Crystals of space group I-42m that contain sulfur: elastic constant C33 and lattice parameter a

Listed below are the elastic constant C33 and lattice parameter a of 13 crystals of space group I-42m that contain sulfur. All values were calculated with PET-OMAD-S using UPET.

```
crystal    C33 (GPa)  a (Å)
VCu3S4        110.90   5.18
NbCu3S4       106.96   5.26
TiZnCu2S4     101.73   5.30
Al2CuAgS4     101.69   5.30
GaInCu2S4      94.98   5.40
ZrZnCu2S4      92.15   5.42
HfCu4S4       115.55   5.47
MgZn2CdS4      89.23   5.52
Zn4TeSeS2      87.88   5.61
Ag3AsS4        71.66   5.64
Sc2CuAgS4      73.32   5.69
SrCu2SiS4      52.47   6.13
SrLi2GeS4      51.70   6.51
```

SrLi2GeS4 has the largest lattice parameter a of the table, 6.51 Å, and VCu3S4 the smallest, 5.18 Å. Where the elastic constant C33 is higher, the lattice parameter a is usually smaller. An exception is HfCu4S4: its elastic constant C33 is higher than that of Al2CuAgS4 (115.55 GPa against 101.69 GPa), yet its lattice parameter a is larger (5.47 Å against 5.30 Å). The 9 crystals that contain copper have a mean lattice parameter a of 5.46 Å, the others one of 5.82 Å.